The table below lists the volume per atom and density of 16 crystals of space group P2_1/m that contain oxygen, which I calculated with MACE-MPA-0 in MACE. One column differs from the others: the mean atomic mass is given by the formula, not by the calculations.

| crystal | mean atomic mass (u) | volume per atom (Å³) | density (g/cm³) |
|---|---|---|---|
| Hf2N2O | 80.2 | 12.47 | 10.7 |
| HfSnO4 | 60.2 | 11.97 | 8.4 |
| TaNbO5 | 50.6 | 14.44 | 5.8 |
| BaTeO3 | 62.6 | 19.60 | 5.3 |
| ZrGeO4 | 38.0 | 11.91 | 5.3 |
| ZrTiO4 | 33.8 | 11.37 | 4.9 |
| LaAlO3 | 42.8 | 14.37 | 4.9 |
| Ca2FeSbO6 | 35.4 | 12.12 | 4.8 |
| ZrSiO4 | 30.6 | 11.07 | 4.6 |
| YHO2 | 30.5 | 11.36 | 4.5 |
| MnCrO4 | 28.5 | 10.62 | 4.5 |
| MgSnO2 | 43.8 | 16.59 | 4.4 |
| CsAsH2O4 | 34.2 | 16.69 | 3.4 |
| Na2ScPCO7 | 20.5 | 13.69 | 2.5 |
| Li4H3IO3 | 18.7 | 14.41 | 2.2 |
| Li4H3BrO3 | 14.4 | 12.94 | 1.9 |

On the whole, crystals with a higher density also have a higher mean atomic mass, though the rule is not strict. Compare ZrTiO4 and MgSnO2. The density is 4.9 g/cm³ for ZrTiO4 and 4.4 g/cm³ for MgSnO2, the mean atomic mass 33.8 u and 43.8 u. Here the crystal with the higher density has the lower mean atomic mass, contrary to the trend. Although the atoms of MgSnO2 are heavier, it is less dense than ZrTiO4. The reason is that they take up more room, 16.59 Å³ per atom against 11.37 Å³.